### Results for crystals that contain gallium: effective electron mass, effective hole mass and band gap

The effective electron mass, effective hole mass and band gap shown here for 6 crystals that contain gallium come from r2SCAN+rVV10 calculations run in VASP. rev-vdW-DF2 was used beforehand to relax the crystal structures. The column for mean atomic mass is derived from the formula alone.

| crystal | mean atomic mass (u) | electron mass (mₑ) | hole mass (mₑ) | band gap (eV) |
|---|---|---|---|---|
| AlGaB2N4 (P3m1) | 21.8 | 0.4 | 0.8 | 0.386 |
| GaB3As2N2 (Pmm2) | 35.0 | 0.5 | 0.3 | 0.479 |
| Ga2Ge2O5 (P-3m1) | 40.5 | 0.9 | 1.1 | 0.794 |
| AlGa2B3N6 (R3) | 23.6 | 0.5 | 1.1 | 2.668 |
| AlGaBN3 (Cmcm) | 24.9 | 0.4 | 0.9 | 2.762 |
| MgGa2H8 (P-3m1) | 15.6 | 0.5 | 1.2 | 4.099 |

With 1.2 mₑ, MgGa2H8 has the largest effective hole mass listed, while GaB3As2N2 has the smallest at 0.3 mₑ. As a rule, a larger effective hole mass goes with a larger band gap in this table, though not in every case. One exception is Ga2Ge2O5: its effective hole mass is larger than that of AlGaBN3 (1.1 mₑ against 0.9 mₑ), yet its band gap is smaller (0.794 eV against 2.762 eV).